Each row gives the calculated transverse speed of sound and Poisson's ratio of one of 19 crystals that contain hafnium (PET-OMat-S, UPET 0.3.1).

```
crystal                transverse speed of sound (km/s)  Poisson's ratio
HfVSi (half-Heusler)                               1.37           0.4169
Hf2TiVMo8 (P-4m2)                                  2.42           0.3691
Hf2NiRuSi2 (R-3m)                                  2.20           0.3531
Hf2NiPtSi4 (Pm)                                    2.29           0.3461
Hf2NbNiSi4 (Pm)                                    2.57           0.3147
HfVO4 (P2_1)                                       3.46           0.3130
Hf2Nb2RuN5 (R3m)                                   3.22           0.3114
HfFePd6 (P4/mmm)                                   2.52           0.3056
HfTaNbN3 (P2_1/m)                                  3.27           0.2963
HfCrAs4 (Cm)                                       2.66           0.2938
HfTi3NbN5 (I4mm)                                   4.25           0.2802
Hf2VN3 (I4/mmm)                                    3.38           0.2758
HfAlCu (half-Heusler)                              2.67           0.2749
HfTi5Cr2N8 (I4/mmm)                                4.48           0.2670
Zr2Hf2TiN5 (Immm)                                  3.76           0.2664
HfTiN2 (P2/m)                                      3.81           0.2630
ZrHfN (Pm)                                         3.22           0.2627
ZrHf2CN2 (I4/mmm)                                  3.76           0.2315
HfTi2CN2 (P-3m1)                                   4.48           0.2271
```

In most pairs of crystals, the one with the higher transverse speed of sound has the lower Poisson's ratio. Compare HfTi3NbN5 and ZrHfN: the transverse speed of sound is 4.25 km/s against 3.22 km/s, so higher for HfTi3NbN5, but the Poisson's ratio of HfTi3NbN5, 0.2802, is higher than the 0.2627 of ZrHfN. HfVO4 is another exception: its transverse speed of sound is higher than that of HfAlCu (3.46 km/s against 2.67 km/s), yet its Poisson's ratio of 0.3130 is higher than the 0.2749 of HfAlCu.

Calculations of this kind leave open whether all these crystals can be made. Some are known only on paper.